Crystals that contain vanadium: calculated mean nearest-neighbour distance and formation energy

For 9 crystals that contain vanadium, the table shows the mean nearest-neighbour distance and formation energy. These were obtained from LDA calculations in Quantum ESPRESSO.

\begin{tabular}{lrr}
\hline
crystal & mean nearest-neighbour distance (Å) & formation energy (eV/atom) \\
\hline
VWN2 (Pmm2) & 2.09 & -1.13 \\
V2GaO4 (spinel) & 1.86 & -2.30 \\
VMoSi2 (Pmmm) & 2.48 & -0.25 \\
V2AlO4 (spinel) & 1.82 & -2.71 \\
V3Pt (Pm-3n) & 2.43 & -0.46 \\
VCoS4 (Cmmm) & 2.20 & -0.69 \\
HfVN2 (P-6m2) & 2.10 & -1.67 \\
VOF (R-3) & 1.94 & -2.63 \\
TaVCrC (P-3m1) & 2.19 & -0.10 \\
\hline
\end{tabular}

Crystals with a higher formation energy mostly have a larger mean nearest-neighbour distance as well. There are exceptions. TaVCrC and V3Pt go against this tendency. The formation energy of TaVCrC is higher, -0.10 eV/atom against -0.46 eV/atom. Yet its mean nearest-neighbour distance is smaller, 2.19 Å against 2.43 Å.